The net spin moment per atom, band gap on the k-point mesh and formation energy of 19 crystals of space group P-1 were calculated with PBE+U by means of VASP. The values are reported in the table below. A gap below 0.1 eV counts as zero.

\begin{tabular}{lrrr}
\hline
crystal & net moment per atom (μB) & gap on the k-point mesh (eV) & formation energy (eV/atom) \\
\hline
Na3V2MnO6 & 0.00 & 0.9 & -2.23 \\
Li3CoB3O7 & 0.00 & 3.1 & -2.52 \\
KMnW2O8 & 0.00 & 1.9 & -2.13 \\
Ca2ZrVO6 & 0.00 & 1.5 & -3.32 \\
Li2Mn3O6 & 0.00 & 1.3 & -2.08 \\
V3As2O8 & 0.00 & 0.7 & -1.93 \\
K2Fe2As2O9 & 0.00 & 3.1 & -1.86 \\
La4Ti2VO12 & 0.05 & 1.7 & -3.62 \\
Li4MnFe3O8 & 0.06 & 1.3 & -2.00 \\
V3CoAg3O8 & 0.07 & 0.9 & -1.70 \\
Cs2LaV2O7 & 0.08 & 1.2 & -2.66 \\
CsK2NiF6 & 0.10 & 1.2 & -2.62 \\
NiAg3B3O7 & 0.14 & 0.9 & -1.78 \\
Rb6CoGe2O8 & 0.18 & 1.8 & -1.91 \\
Mn5Cu2Si4O14 & 0.20 & 1.5 & -2.41 \\
MgCr2P4O14 & 0.29 & 2.5 & -2.67 \\
V2MnNiO6 & 0.30 & 0.8 & -2.08 \\
CsRb2MnF6 & 0.40 & 1.7 & -2.96 \\
LiMn2Ge3O9 & 0.60 & 1.4 & -2.12 \\
\hline
\end{tabular}

When the entries are compared, no systematic connection is found between the net spin moment per atom and the formation energy.